# Calculated bulk modulus, c-axis phonon-limited resistivity at 300 K and electron mean free path at 300 K of crystals that contain titanium

The following entries cover 9 crystals that contain titanium. Their bulk modulus, c-axis phonon-limited resistivity at 300 K and electron mean free path at 300 K are calculated values, obtained with r2SCAN in the unnamed plane-wave code.

| crystal | structure | bulk modulus (GPa) | c-axis phonon-limited resistivity at 300 K (μΩ cm) | electron mean free path at 300 K (nm) |
|---|---|---|---|---|
| TiTaW2 | P4/mmm | 229 | 13 | 4 |
| TiTaGe2 | P4/mmm | 141 | 40 | 3 |
| TiTaRu2 | P4/mmm | 250 | 36 | 4 |
| TiB2 | P6/mmm | 261 | 8 | 37 |
| Ti2AlCu | P4/mmm | 130 | 48 | 5 |
| HfTiN2 | P4/mmm | 282 | 21 | 3 |
| Ti2RuMo | P4/mmm | 204 | 13 | 7 |
| TiAl | NiAs type | 113 | 60 | 3 |
| TiAl2Ag | P4/mmm | 119 | 29 | 6 |

There is a general tendency for the c-axis phonon-limited resistivity at 300 K to be lower in crystals with a higher bulk modulus. One exception is TiTaGe2: its bulk modulus of 141 GPa is higher than the 119 GPa of TiAl2Ag, but its c-axis phonon-limited resistivity at 300 K, 40 μΩ cm, is higher than that of TiAl2Ag, 29 μΩ cm. Crystals that contain aluminium, 3 in number, show a mean bulk modulus of 121 GPa, compared with 228 GPa for the rest.